# Calculated formation energy and density of states near the Fermi level of crystals of space group P3m1

The following table holds calculated values of the formation energy and density of states near the Fermi level for 9 crystals of space group P3m1. The calculations were done with PBE+D3(BJ) in GPAW 26.7.0. Unlike the other columns, the mean atomic mass follows from the formula and not from the calculations.

| crystal | formation energy (eV/atom) | mean atomic mass (u) | DOS within 0.2 eV of the Fermi level (states/eV per atom) |
|---|---|---|---|
| HfReTe2S2 | -0.560 | 114.00 | 0.761 |
| Pd2SnTe4Se2 | -0.253 | 111.10 | 0.463 |
| HfSnTeSe3 | -0.725 | 110.29 | 0.128 |
| Ti3Te4Se2 | -0.844 | 90.22 | 0.441 |
| VTeSe | -0.496 | 85.84 | 0.591 |
| LiGaSb2Se5 | -0.480 | 79.45 | 0.215 |
| NbInSe2S2 | -0.547 | 71.63 | 0.888 |
| SbPS4 | -0.131 | 46.83 | 0.507 |
| NbFeS4 | -0.802 | 46.17 | 0.617 |

In this table, the mean atomic mass does not follow the density of states near the Fermi level in any clear way. Averaged over the 4 crystals that contain sulfur, the density of states near the Fermi level comes to 0.693 states/eV per atom. The other crystals give a mean of 0.368 states/eV per atom. The density of states near the Fermi level is highest for NbInSe2S2 (0.888 states/eV per atom) and lowest for HfSnTeSe3 (0.128 states/eV per atom).